### Summary of band gaps across crystals of space group I4_1/amd

Entries: 12 crystals of space group I4_1/amd. Columns: band gaps, as calculated with PBEsol in FLEUR MaX-R8.1. Geometries come from an earlier relaxation with PBE. Only the mean atomic mass is not computed here. It is derived from the formula.

\begin{tabular}{lrr}
\hline
crystal & mean atomic mass (u) & band gap (eV) \\
\hline
LiVO2 & 22 & 0.00 \\
NaGdO2 & 53 & 3.07 \\
NiCu & 61 & 0.00 \\
SrSi2 & 48 & 0.00 \\
MoB & 53 & 0.00 \\
SiO2 & 20 & 5.73 \\
LuAlN2 & 57 & 0.98 \\
SnO2 & 50 & 1.20 \\
YAlN2 & 36 & 1.05 \\
ZnHgF4 & 57 & 1.45 \\
Sn & 119 & 0.00 \\
HfO2 & 70 & 4.33 \\
\hline
\end{tabular}

Averaged over the 5 crystals that contain oxygen, the band gap is 2.87 eV, against 0.50 eV for the remaining ones. In this set, the mean atomic mass does not follow the band gap in any clear way.

PBEsol usually gives band gaps below the measured values.